## Crystals of two elements: volume per atom and density

The volume per atom and density listed here for 15 crystals of two elements are calculated values (PBE, VASP 6.6.1). The mean atomic mass is taken from the formula, not computed.

| crystal | structure | volume per atom (Å³) | mean atomic mass (u) | density (g/cm³) |
|---|---|---|---|---|
| C3N2 | P-6m2 | 6.9 | 12.81 | 3.1 |
| Fe2Ru | cubic Laves | 11.9 | 70.92 | 9.9 |
| HfC | I4/mmm | 12.6 | 95.25 | 12.6 |
| Al4Pt | P-3m1 | 16.1 | 60.60 | 6.2 |
| TiW2 | CdI2 type | 16.1 | 138.52 | 14.2 |
| InOs | WC type | 17.4 | 152.52 | 14.6 |
| GaSi | Cmcm | 17.8 | 48.90 | 4.6 |
| RbH2 | P1 | 21.2 | 29.16 | 2.3 |
| Mg5Te2 | P-6m2 | 29.7 | 53.82 | 3.0 |
| Bi4F | P-43m | 29.7 | 170.98 | 9.6 |
| PbSe | Cmcm | 30.2 | 143.09 | 7.9 |
| Mg4Se | P3m1 | 30.9 | 35.24 | 1.9 |
| TaBi | Imm2 | 33.7 | 194.96 | 9.6 |
| Sb4C3 | F-43m | 37.9 | 74.72 | 3.3 |
| CsAg | Cmcm | 46.8 | 120.39 | 4.3 |

On the whole, the mean atomic mass is higher for crystals whose density is higher. Not every pair fits. Although the density of TiW2 is higher than that of TaBi (14.2 g/cm³, 9.6 g/cm³), its mean atomic mass, 138.52 u, is lower than the 194.96 u of TaBi. Although its atoms are heavier, TaBi is less dense than TiW2. The reason is the volume per atom, 33.7 Å³ for TaBi against 16.1 Å³ for TiW2, since density is mean atomic mass over volume per atom. No crystal in the table exceeds InOs in density (14.6 g/cm³), and none falls below Mg4Se (1.9 g/cm³).